Elastic constant C44, shear modulus and maximum zone-centre phonon frequency without LO shift of crystals that contain titanium

We calculated the elastic constant C44, shear modulus and maximum zone-centre phonon frequency without LO shift of 12 crystals that contain titanium at the MACE-MPA-0 level with MACE. The values are listed in the table below.

| crystal | structure | C44 (GPa) | shear modulus (GPa) | max. phonon at Γ, no LO shift (cm⁻¹) |
|---|---|---|---|---|
| Ti2NiPtSn2 | R3m | 53.0 | 53 | 239.81 |
| Ti2NiMo | P4/mmm | 35.5 | 43 | 277.14 |
| TiNbAl2Co8 | R3m | 62.6 | 67 | 354.71 |
| Sr2TiRuS6 | I4/m | 24.6 | 30 | 381.07 |
| Ti4AlInN2 | P-6m2 | 89.8 | 97 | 512.61 |
| ScTi2FeO6 | R3 | 38.5 | 46 | 520.72 |
| ZrTi4N5 | I4/m | 110.7 | 137 | 588.91 |
| Sr2TiZnO6 | P4/mmm | 51.8 | 52 | 601.05 |
| LaYTi2O6 | P-3m1 | 67.9 | 46 | 607.49 |
| Ba2SrTi3O9 | P-3m1 | 98.0 | 105 | 743.17 |
| YTiAl2O6 | P4/mmm | 75.5 | 106 | 853.67 |
| LaTiAl2O6 | P4/mmm | 96.4 | 107 | 889.47 |

Crystals with a higher shear modulus generally also have a higher elastic constant C44, although the trend is not without exceptions. Ti2NiPtSn2 and LaYTi2O6 depart from this trend: Ti2NiPtSn2 has the higher shear modulus (53 GPa against 46 GPa), yet its elastic constant C44 is lower (53.0 GPa against 67.9 GPa). ZrTi4N5 shows the highest elastic constant C44 of all entries, 110.7 GPa. At the other end of the range lies Sr2TiRuS6, with 24.6 GPa.